Crystals of space group C2/m that contain oxygen, lattice parameter c, mean nearest-neighbour distance and minimum direct gap

Below are lattice parameter c, mean nearest-neighbour distance and minimum direct gap of 7 crystals of space group C2/m that contain oxygen, calculated with HISS+SOC using the unnamed plane-wave code. The mean atomic mass needs no calculation, just the formula.

| crystal | mean atomic mass (u) | c (Å) | mean nearest-neighbour distance (Å) | minimum direct gap (eV) |
|---|---|---|---|---|
| MgV2O6 | 25 | 6.882 | 1.71 | 5.31 |
| MgNb2O6 | 34 | 6.634 | 1.86 | 6.50 |
| MgTa2O6 | 54 | 6.631 | 1.87 | 7.05 |
| MgBi2O6 | 60 | 6.619 | 2.00 | 2.68 |
| MgAs2O6 | 30 | 6.254 | 1.70 | 6.25 |
| BaW2O6 | 67 | 6.035 | 1.97 | 3.08 |
| SrW2O6 | 61 | 5.637 | 1.95 | 3.13 |

At 6.882 Å, the lattice parameter c of MgV2O6 is the largest here. The lattice parameter c of SrW2O6, 5.637 Å, is the smallest. A larger lattice parameter c usually goes with a lower mean atomic mass. An exception: MgTa2O6 has a larger lattice parameter c than MgAs2O6 (6.631 Å, 6.254 Å), and still its mean atomic mass is higher (54 u, 30 u). Down the group, the lattice parameter c goes down step by step (MgV2O6 6.882 Å, MgNb2O6 6.634 Å, MgTa2O6 6.631 Å).